Table of density and shear modulus for crystals of space group I4/mmm that contain cobalt

Calculated density and shear modulus for 8 crystals of space group I4/mmm that contain cobalt. Method: PET-OMat-S. Code: UPET.

| crystal | density (g/cm³) | shear modulus (GPa) |
|---|---|---|
| Ta4AlCo8Ag3 | 11.8 | 73.54 |
| Ti2TaNbCo12 | 9.5 | 104.58 |
| Co2Ni | 9.0 | 95.38 |
| Co2NiCu | 9.0 | 71.90 |
| FeCo8Se6S2 | 6.7 | 44.81 |
| Al3Co4 | 6.2 | 72.60 |
| Co2RuSi6 | 5.2 | 57.75 |
| Al8CoCu2Ru | 4.3 | 30.86 |

The density of Ta4AlCo8Ag3 is the highest here, 11.8 g/cm³. That of Al8CoCu2Ru is the lowest, 4.3 g/cm³. Most crystals here follow one pattern. The higher the density, the higher the shear modulus. A few break it. One case that does not fit: Ta4AlCo8Ag3 against Ti2TaNbCo12. The density of Ta4AlCo8Ag3 is higher (11.8 g/cm³ against 9.5 g/cm³). Its shear modulus is lower (73.54 GPa against 104.58 GPa).